This table gives calculated values of the maximum atomic spin moment and mean nearest-neighbour distance for 11 crystals that contain titanium. The calculations were carried out with PBEsol in VASP.

```
crystal      structure  max. spin moment of an atom (μB)  mean nearest-neighbour distance (Å)
Ti2MnO4         spinel                              4.08                                1.993
TiFePd6         P4/mmm                              3.33                                2.718
TiTaNbVO8         Pmm2                              1.64                                1.873
Ti2TaVO8          Cmm2                              1.49                                1.954
TiNiO3             R3c                              1.35                                1.896
Hf2TiWO8          C222                              0.94                                2.000
TiVO4          P-42_1m                              0.93                                1.898
Ti4Fe3Co         Im-3m                              0.56                                2.527
Ti3O5             Cmcm                              0.49                                1.924
Hf2TiNbO8         Cmm2                              0.45                                2.007
TiCo6Si3Ge3       P3m1                              0.16                                2.375
```

The largest maximum atomic spin moment in the table belongs to Ti2MnO4 (4.08 μB), while TiCo6Si3Ge3 has the smallest (0.16 μB). In this table, the maximum atomic spin moment and the mean nearest-neighbour distance show no clear relation to each other.